Calculated density, band gap and mean nearest-neighbour distance for crystals that contain yttrium

For 9 crystals that contain yttrium, density, band gap and mean nearest-neighbour distance were computed with r2SCAN, using VASP, and are collected below. Unlike the other columns, the mean atomic mass was not obtained from the calculations. It follows from the formula.

```
crystal        structure  density (g/cm³)  band gap (eV)  mean nearest-neighbour distance (Å)  mean atomic mass (u)
Y2Al3N5           I4/mmm            4.812            0.7                               1.9818                  32.9
YScO3               Imma            4.798            4.2                               2.1138                  36.4
Y2MgO4            I4/mmm            5.305            3.6                               2.0301                  38.0
YInO3                 Pm            6.440            2.6                               2.1869                  50.3
La3YTa2Nb2O16         C2            6.730            4.2                               1.9745                  54.6
LiYGe             P6_3mc            4.665            0.0                               2.7163                  56.2
YAgO2           P6_3/mmc            5.762            2.9                               2.1118                  57.2
Y2GaInAs4         P4/mmm            5.820            0.0                               2.8499                  82.8
Y3ZnAg2            P-3m1            6.455            0.0                               3.0869                  91.3
```

On the whole, band gap and mean nearest-neighbour distance move in opposite directions. Where the band gap is larger, the mean nearest-neighbour distance is mostly smaller. Not every pair follows the tendency. The band gap of YScO3 is larger than that of Y2Al3N5 (4.2 eV versus 0.7 eV), while its mean nearest-neighbour distance of 2.1138 Å is larger than the 1.9818 Å of Y2Al3N5. Y3ZnAg2 has the largest mean nearest-neighbour distance of the set, 3.0869 Å, while the smallest mean nearest-neighbour distance is that of La3YTa2Nb2O16, 1.9745 Å.